## The density, elastic constant C11 and elastic constant C44 of crystals of three elements

Below are 12 crystals of three elements with their density, elastic constant C11 and elastic constant C44. Every value comes from a PET-MAD-S 1.6 calculation in UPET 0.3.1.

| crystal | density (g/cm³) | C11 (GPa) | C44 (GPa) |
|---|---|---|---|
| NbV3Rh12 (Im-3m) | 11.225 | 368.9 | 172 |
| LaGaRu (P4/nmm) | 7.456 | 124.8 | 15 |
| ScHfH4 (R-3m) | 7.148 | 190.0 | 54 |
| YGa3N4 (P-43m) | 5.690 | 214.5 | 87 |
| Y3TlP4 (Pm-3m) | 5.308 | 172.8 | 27 |
| Ga3AlAs4 (P-4m2) | 4.867 | 125.8 | 52 |
| Y4PS3 (Pm-3m) | 4.657 | 221.9 | 26 |
| Zn8Se3S5 (P3m1) | 4.603 | 114.5 | 28 |
| Ba2CaF6 (P-3m1) | 4.472 | 93.3 | 30 |
| Si2GeSn (P31m) | 4.247 | 125.8 | 32 |
| LiAlSn (half-Heusler) | 3.833 | 88.5 | 47 |
| Cs5ICl4 (P4/mmm) | 3.513 | 20.7 | 5 |

The density and the elastic constant C11 tend to rise together: a higher density usually comes with a higher elastic constant C11. Compare LaGaRu with Y4PS3: a higher density for LaGaRu (7.456 g/cm³ against 4.657 g/cm³) comes with a lower elastic constant C11 (124.8 GPa against 221.9 GPa). The density ranges from 3.513 g/cm³ for Cs5ICl4 to 11.225 g/cm³ for NbV3Rh12.